Table of point defects in crystals that contain bromine with maximum atomic spin moment and gap between filled and empty levels

Below are 7 point defects in crystals that contain bromine. The columns give their maximum atomic spin moment and gap between filled and empty levels. These values come from r2SCAN+D3(BJ) calculations in the unnamed code. All structures had been relaxed with PBE+D3(BJ) before this step.

| crystal | crystal structure | defect | max. spin moment of an atom (μB) | gap between filled and empty levels (eV) |
|---|---|---|---|---|
| Nb2Br5Cl3 | Cm | Cl vacancy (site 2 of 3), cell of 29 atoms | 0.1 | 0.000 |
| Ta2Br5Cl3 | Cm | Li interstitial, cell of 31 atoms | 0.2 | 0.000 |
| NaLiNb2Br12 | Pc | S-doped, cell of 32 atoms | 0.3 | 0.512 |
| ZrHfBr8 | P2 | Te-doped, cell of 40 atoms | 0.4 | 0.701 |
| Cd2BrCl3 | P3m1 | S-doped, cell of 24 atoms | 0.5 | 0.139 |
| Te6Br2O11 | Cmcm | O interstitial, cell of 39 atoms | 1.4 | 1.625 |
| VBrCl | Cm | Cl-on-Br antisite, cell of 36 atoms | 2.4 | 2.262 |

The gap between filled and empty levels mostly grows with the maximum atomic spin moment. A few crystals may break this pattern. S-doped Cd2BrCl3 and S-doped NaLiNb2Br12 go against this tendency. S-doped Cd2BrCl3 has the larger maximum atomic spin moment, 0.5 μB against 0.3 μB. Yet its gap between filled and empty levels is smaller, 0.139 eV against 0.512 eV.